### A comparison of aluminium vacancies by defect formation energy, maximum shift of a host atom and outward shift of the neighbours

My calculations with PBEsol in VASP 6.6.1 gave the defect formation energy, maximum shift of a host atom and outward shift of the neighbours of the 7 aluminium vacancies shown in the table.

| crystal | crystal structure | defect | defect formation energy (eV) | max. shift of a host atom (Å) | mean outward shift of neighbours (Å) |
|---|---|---|---|---|---|
| KAlSiO4 | P6_3 | Al vacancy, cell of 41 atoms | 13.3 | 0.404 | 0.3 |
| Al3InN4 | Cm | Al vacancy (site 1 of 3), cell of 31 atoms | 8.9 | 0.345 | 0.3 |
| Al6InP7 | R3m | Al vacancy (site 3 of 6), cell of 41 atoms | 5.1 | 0.127 | −0.1 |
| GaAlP2 | P-4m2 | Al vacancy, cell of 31 atoms | 5.0 | 0.135 | −0.1 |
| Al3GaP4 | Cm | Al vacancy (site 1 of 3), cell of 31 atoms | 4.8 | 0.124 | 0.0 |
| Al6GaAs6P | Cm | Al vacancy (site 2 of 6), cell of 27 atoms | 4.1 | 0.335 | −0.2 |
| AlIn2SbP2 | P-3m1 | Al vacancy, cell of 23 atoms | 2.1 | 0.098 | 0.1 |

Crystals with a higher defect formation energy mostly have a larger maximum shift of a host atom as well, though this is a tendency and not a strict rule. An example that breaks the pattern is the Al vacancy in Al6InP7 compared with the Al vacancy in Al6GaAs6P. Its defect formation energy (5.1 eV) is higher than that of the Al vacancy in Al6GaAs6P (4.1 eV), and still its maximum shift of a host atom (0.127 Å) is smaller than the 0.335 Å of the Al vacancy in Al6GaAs6P. The defect formation energy ranges from 2.1 eV for the Al vacancy in AlIn2SbP2 to 13.3 eV for the Al vacancy in KAlSiO4.